We look at 13 crystals that contain fluorine. The table gives their minimum direct gaps. The values were calculated in VASP 6.6.1 with G0W0@PBEsol. All structures were first relaxed. This was done with PBE. Note the mean atomic mass column. It is taken from the formula, not from the calculations.

| crystal | structure | minimum direct gap (eV) | mean atomic mass (u) |
|---|---|---|---|
| AlF3 | ReO3 type | 13.06 | 20.99 |
| BaPbF4 | R-3m | 7.19 | 70.09 |
| Al4N3F3 | C2 | 5.07 | 20.69 |
| CaF2 | rutile | 10.32 | 26.02 |
| LiPF6 | R-3 | 12.72 | 18.99 |
| BeF2 | P3_121 | 13.02 | 15.67 |
| KF | rock salt | 9.54 | 29.05 |
| SrF2 | fluorite | 10.11 | 41.87 |
| TlAuSnF6 | P3m1 | 3.88 | 70.45 |
| NaF | CsCl type | 10.25 | 20.99 |
| InF3 | ReO3 type | 7.69 | 42.95 |
| ScF3 | ReO3 type | 11.30 | 25.49 |
| CaCdF4 | P4/mmm | 7.17 | 38.08 |

The minimum direct gap ranges from 3.88 eV for TlAuSnF6 to 13.06 eV for AlF3. As a rule, the minimum direct gap is smaller in the crystals whose mean atomic mass is higher. The rule is not strict. SrF2 has a higher mean atomic mass than Al4N3F3 (41.87 u against 20.69 u). Yet its minimum direct gap is larger: 10.11 eV against 5.07 eV. A similar mean atomic mass does not mean a similar minimum direct gap. AlF3 and Al4N3F3 show this. Their mean atomic mass values are 20.99 u and 20.69 u. Their minimum direct gap values are 13.06 eV and 5.07 eV.